Data set: crystals that contain nickel and their formation energy, electron–phonon coupling constant and mean nearest-neighbour distance

The table lists 7 crystals that contain nickel together with their formation energy, electron–phonon coupling constant and mean nearest-neighbour distance. All values were calculated with r2SCAN in the unnamed plane-wave code.

<table>
<tr><th>crystal</th><th>structure</th><th>formation energy (eV/atom)</th><th>electron–phonon coupling λ</th><th>mean nearest-neighbour distance (Å)</th></tr>
<tr><td>Al3Ni2Rh</td><td>P4/mmm</td><td>−0.827</td><td>0.26</td><td>2.5034</td></tr>
<tr><td>NbNi2Si2</td><td>I4/mmm</td><td>−0.601</td><td>0.30</td><td>2.3425</td></tr>
<tr><td>ZrNi2Si2</td><td>I4/mmm</td><td>−0.847</td><td>0.30</td><td>2.3808</td></tr>
<tr><td>HfNi2Si2</td><td>I4/mmm</td><td>−0.774</td><td>0.30</td><td>2.3712</td></tr>
<tr><td>TaNi</td><td>P4/nmm</td><td>−0.238</td><td>0.34</td><td>2.5706</td></tr>
<tr><td>TaNi2Si2</td><td>I4/mmm</td><td>−0.515</td><td>0.35</td><td>2.3376</td></tr>
<tr><td>TaNi3</td><td>P6_3/mmc</td><td>−0.320</td><td>0.39</td><td>2.5004</td></tr>
</table>

- The electron–phonon coupling constant ranges from 0.26 for Al3Ni2Rh to 0.39 for TaNi3. So TaNi3 has the largest value, and Al3Ni2Rh has the smallest.
- A tendency appears when we sort by the formation energy. As the formation energy becomes higher, the electron–phonon coupling constant mostly becomes larger.
- An example against the trend is Al3Ni2Rh compared with ZrNi2Si2. With −0.827 eV/atom against −0.847 eV/atom, Al3Ni2Rh has the higher formation energy. Its electron–phonon coupling constant, however, is smaller: 0.26 against 0.30.
- Some crystals here contain tantalum, namely 3 of them. Their electron–phonon coupling constant averages 0.36. The rest average 0.29.